### Product of resistivity and mean free path and Drude plasma energy in elemental crystals

Below you find the product of resistivity and mean free path and Drude plasma energy of 15 elemental crystals. None of these values were measured. They were calculated with LDA in SIESTA 5.4.2. Keep in mind how the structures were prepared. They were relaxed earlier with PBEsol.

| crystal | structure | resistivity × mean free path (×10⁻¹⁶ Ω m²) | Drude plasma energy (eV) |
|---|---|---|---|
| Na | hcp | 13.9 | 6.20 |
| Zr | hcp | 12.4 | 4.19 |
| Tl | hcp | 10.7 | 7.84 |
| Li | hcp | 9.7 | 6.46 |
| Zn | hcp | 9.4 | 8.55 |
| Li | fcc | 9.3 | 6.64 |
| Au | fcc | 8.4 | 9.06 |
| Cu | fcc | 6.6 | 9.27 |
| Os | hcp | 5.4 | 8.66 |
| Ru | hcp | 4.6 | 8.95 |
| Pd | fcc | 4.1 | 7.40 |
| Nb | bcc | 3.8 | 9.48 |
| Ir | fcc | 3.6 | 10.81 |
| Pt | fcc | 3.4 | 8.85 |
| Rh | fcc | 3.2 | 10.25 |

There is a tendency in the table. Crystals with a larger product of resistivity and mean free path generally show a lower Drude plasma energy. It holds for most crystals, but not necessarily for all. Be careful with this trend. For Au, the product of resistivity and mean free path is 8.4 ×10⁻¹⁶ Ω m² and the Drude plasma energy is 9.06 eV. For Pd, the product of resistivity and mean free path is 4.1 ×10⁻¹⁶ Ω m² and the Drude plasma energy is 7.40 eV. Here the larger product of resistivity and mean free path comes with a Drude plasma energy that is higher. Here is one more case that does not follow the tendency. It concerns Cu and Pt. Cu has a larger product of resistivity and mean free path than Pt (6.6 ×10⁻¹⁶ Ω m² and 3.4 ×10⁻¹⁶ Ω m²). But Cu has a higher Drude plasma energy (9.27 eV and 8.85 eV).